### Computed elastic constant C11 and elastic constant C33 of selected crystals that contain carbon

For 19 crystals that contain carbon, we calculated the elastic constant C11 and elastic constant C33 with PET-OMAD-S, using UPET, and collect the results in the following table. Unlike the other columns, the mean atomic mass does not come from the calculations but simply from the formula.

| crystal | C11 (GPa) | mean atomic mass (u) | C33 (GPa) |
|---|---|---|---|
| Sc2C (P-3m1) | 157 | 34 | 121 |
| YMg2PC (P4mm) | 189 | 36 | 81 |
| Zr4Al2CN (P-3m1) | 230 | 56 | 224 |
| ZrGeC2 (P3m1) | 250 | 47 | 220 |
| V2AlC (R-3m) | 284 | 35 | 325 |
| Si5GeC4 (R3m) | 311 | 26 | 145 |
| TaSiC2 (R3m) | 361 | 58 | 387 |
| Ta2Al3C4 (P6_3/mmc) | 410 | 55 | 356 |
| ScTiCN (R3m) | 426 | 30 | 433 |
| TiWC (P3m1) | 429 | 81 | 410 |
| TaVMoC2 (R3m) | 439 | 70 | 418 |
| Hf2TiC3 (I4/mmm) | 448 | 73 | 518 |
| Si6GeC7 (R3m) | 456 | 23 | 506 |
| HfTi3WC5 (R3m) | 478 | 57 | 446 |
| Ti2VCN2 (I4mm) | 490 | 31 | 530 |
| ZrTa4C5 (R-3m) | 494 | 88 | 442 |
| Ti2NbCN2 (I4mm) | 494 | 38 | 517 |
| HfTaWC3 (P3m1) | 509 | 97 | 464 |
| SrHfB4C4 (P4/m) | 515 | 36 | 219 |

Among the crystals in the table, SrHfB4C4 has the highest elastic constant C11 (515 GPa) and Sc2C has the lowest elastic constant C11 (157 GPa). In most cases, a higher elastic constant C33 goes together with a higher elastic constant C11. A comparison of ScTiCN with SrHfB4C4 runs against this tendency: ScTiCN has a higher elastic constant C33 (433 GPa against 219 GPa), and yet its elastic constant C11, 426 GPa, is lower than the 515 GPa of SrHfB4C4. The 4 crystals that contain hafnium have a mean elastic constant C11 of 488 GPa, compared with 361 GPa for the remaining crystals.